# Calculated minimum direct gap, effective electron mass, bulk modulus and elastic constant C11 of crystals with the zinc-blende structure

The table lists the minimum direct gap, effective electron mass, bulk modulus and elastic constant C11 of 13 crystals with the zinc-blende structure, which I calculated with LDA in GPAW 26.7.0.

| crystal | minimum direct gap (eV) | electron mass (mₑ) | bulk modulus (GPa) | C11 (GPa) |
|---|---|---|---|---|
| TiC | 0.3 | 0.541 | 183 | 202.5 |
| GaAs | 0.5 | 0.026 | 76 | 118.0 |
| InP | 0.6 | 0.048 | 72 | 101.5 |
| SnC | 1.0 | 0.100 | 145 | 223.8 |
| ZnTe | 1.3 | 0.087 | 56 | 79.5 |
| GaP | 1.8 | 0.301 | 92 | 141.7 |
| GaN | 1.8 | 0.163 | 214 | 294.2 |
| AlAs | 2.0 | 0.307 | 76 | 112.8 |
| ZnS | 2.1 | 0.170 | 87 | 117.7 |
| BAs | 3.3 | 0.291 | 148 | 290.5 |
| BeTe | 3.6 | 0.339 | 64 | 105.8 |
| GeC | 3.7 | 0.320 | 201 | 346.7 |
| SiC | 4.5 | 0.291 | 230 | 403.2 |

The highest elastic constant C11 I found is that of SiC (403.2 GPa). The lowest elastic constant C11 is that of ZnTe (79.5 GPa). Most crystals with a higher elastic constant C11 also have a higher bulk modulus. This does not hold for GaAs and ZnS. With 118.0 GPa against 117.7 GPa, GaAs has the higher elastic constant C11, yet its bulk modulus is lower: 76 GPa against 87 GPa.